Table of electron affinity and ionisation energy for films with (100) faces

Each row gives electron affinity and ionisation energy for one of 15 films with (100) faces. The numbers were calculated with HSE06@PBE, using GPAW 26.7.0. We did not relax the structures again here. They had already been relaxed with PBE.

```
crystal          crystal structure    film  electron affinity (eV)  ionisation energy (eV)
SnO2(100)                   rutile  12.0 Å                     6.6                     9.4
Al3AsP2(100)                 I-4m2   5.9 Å                     4.9                     5.9
Ga2O3(100)                    C2/m  18.2 Å                     4.7                     8.4
ZnSiO3(100)                   C2/m  11.8 Å                     4.7                     7.7
Al2GaAs3(100)                 Imm2  10.2 Å                     4.1                     5.6
InAlN2(100)                 Pna2_1   5.8 Å                     3.9                     6.2
GaIn2AsP2(100)                Imm2   8.3 Å                     3.7                     5.6
TaSi2BiO8(100)               I-4m2  10.3 Å                     3.6                     7.5
SiO2(100)                   rutile  12.7 Å                     3.4                    10.0
YTaO4(100)                    P2_1  10.3 Å                     3.0                     7.9
Li3AgBrCl3(100)               I4mm   7.8 Å                     2.8                     7.1
KMgAs(100)                  P4/nmm   9.2 Å                     2.4                     3.9
Mg2ZnO3(100)                  C2/m  19.2 Å                     2.4                     6.6
HfO2(100)                   Pca2_1  13.2 Å                     2.3                     8.3
LiSiNO(100)                 Pca2_1  13.1 Å                     1.9                     7.0
```

The ionisation energy ranges from 3.9 eV for KMgAs(100) to 10.0 eV for SiO2(100). The electron affinity does not follow the ionisation energy in any obvious way. The 4 crystals that contain arsenic have a mean ionisation energy of 5.2 eV. The others average 7.8 eV.